**Lattice parameter a, formation energy and product of resistivity and mean free path calculated for crystals of the Cu3Au type**

We consider 9 crystals of the Cu3Au type. Their lattice parameter a, formation energy and product of resistivity and mean free path were calculated at the PBEsol level with VASP and are listed in the table.

| crystal | a (Å) | formation energy (eV/atom) | resistivity × mean free path (×10⁻¹⁶ Ω m²) |
|---|---|---|---|
| Ag3Ir | 3.99 | 0.41 | 8.62 |
| AlIn3 | 4.55 | 0.11 | 6.35 |
| Ca3Li | 5.25 | 0.06 | 16.84 |
| Al3Ag | 4.03 | 0.02 | 6.55 |
| Rh3Ir | 3.79 | -0.01 | 3.58 |
| PdPt3 | 3.90 | -0.03 | 4.05 |
| Fe3Ge | 3.58 | -0.13 | 11.09 |
| Al3Ni | 3.81 | -0.21 | 7.00 |
| Ni3Si | 3.46 | -0.53 | 24.66 |

A larger lattice parameter a is mostly accompanied by a higher formation energy in this set, though not in every case. Compared with Ag3Ir, Ca3Li has a larger lattice parameter a (5.25 Å versus 3.99 Å) but a formation energy that is lower (0.06 eV/atom versus 0.41 eV/atom), contrary to the general tendency.